**Point defects in crystals that contain arsenic: calculated change in volume per atom and distance to the site's neighbours**

This memo covers 11 point defects in crystals that contain arsenic. For each one the table gives the change in volume per atom and distance to the site's neighbours, calculated with PBE in VASP.

| crystal | crystal structure | defect | change in volume (%) | mean distance to neighbours (Å) |
|---|---|---|---|---|
| Al3InAs4 | R3m | 25% Sn | 4.725 | 2.803 |
| GaAlAs2 | R3m | Te-doped, cell of 28 atoms | 2.796 | 2.724 |
| InAs | zinc blende | Te-doped, cell of 32 atoms | 2.608 | 2.938 |
| Al3GaAsP3 | Pmm2 | Sn-doped, cell of 32 atoms | 1.446 | 2.571 |
| Al5AsP4 | R3m | 20% Ge | 0.815 | 2.392 |
| In4As3P | P-42m | 16.7% S, +1.6% biaxial strain in the (001) plane | 0.317 | 2.718 |
| Al4Sb2AsP | Pm | Sn-doped, cell of 32 atoms | -0.076 | 2.652 |
| Ga5AsP2N2 | R3m | 6.67% Mg | -0.240 | 1.984 |
| Al3InAs2P2 | Pm | S-doped, +2.4% biaxial strain in the (001) plane, cell of 32 atoms | -0.444 | 2.559 |
| Ga2SbAs | P-4m2 | Zn-doped, cell of 32 atoms | -0.460 | 2.561 |
| Ga4InAs4P | Cm | 25% Zn | -0.774 | 2.440 |

The data show a positive link between distance to the site's neighbours and change in volume per atom, although some crystals may not follow it. I find that Zn-doped Ga2SbAs and Al5AsP4 with 20% Ge break the tendency. Zn-doped Ga2SbAs has the larger distance to the site's neighbours (2.561 Å to 2.392 Å), while its change in volume per atom, -0.460 %, is smaller than that of Al5AsP4 with 20% Ge, 0.815 %. In4As3P with 16.7% S and Sn-doped Al3GaAsP3 are a second exception: In4As3P with 16.7% S has the larger distance to the site's neighbours (2.718 Å against 2.571 Å), yet its change in volume per atom of 0.317 % is smaller than the 1.446 % of Sn-doped Al3GaAsP3. Averaged over the 7 crystals that contain phosphorus, the change in volume per atom is 0.149 %, against 2.417 % for the rest. Al3InAs4 with 25% Sn has the largest change in volume per atom in the table, at 4.725 %, and Ga4InAs4P with 25% Zn the smallest change in volume per atom, at -0.774 %.